We consider 9 films with (110) faces. Their mean nearest-neighbour distance, surface energy and density of states near the Fermi level were calculated at the PBEsol level with VASP and are listed in the table.

| crystal | crystal structure | film | mean nearest-neighbour distance (Å) | surface energy (J/m²) | DOS within 0.2 eV of the Fermi level (states/eV per atom) |
|---|---|---|---|---|---|
| Nb3Mo4(110) | C2/m | 4.4 Å | 2.5042 | 3.068 | 1.3 |
| TiNbRu2(110) | P4/mmm | 4.3 Å | 2.5451 | 2.420 | 0.8 |
| Al2RhIr(110) | P4/mmm | 4.2 Å | 2.5607 | 2.343 | 0.6 |
| Al3Rh(110) | P4/mmm | 10.1 Å | 2.6024 | 1.678 | 0.6 |
| InNi(110) | CsCl type | 13.2 Å | 2.6499 | 1.083 | 0.6 |
| LiSc2Pt(110) | Heusler | 4.6 Å | 2.6758 | 1.283 | 1.3 |
| LuSe(110) | rock salt | 9.8 Å | 2.7392 | 0.993 | 0.7 |
| Ca(110) | fcc | 5.8 Å | 3.7297 | 0.591 | 1.6 |
| Cs(110) | fcc | 16.1 Å | 5.3091 | 0.078 | 1.2 |

As a rule, though not without exceptions, the crystals with the higher surface energies show the smaller mean nearest-neighbour distances. Compared with InNi(110), LiSc2Pt(110) has a higher surface energy (1.283 J/m² versus 1.083 J/m²) but a mean nearest-neighbour distance that is larger (2.6758 Å versus 2.6499 Å), contrary to the general tendency. The surface energy ranges from 0.078 J/m² for Cs(110) to 3.068 J/m² for Nb3Mo4(110).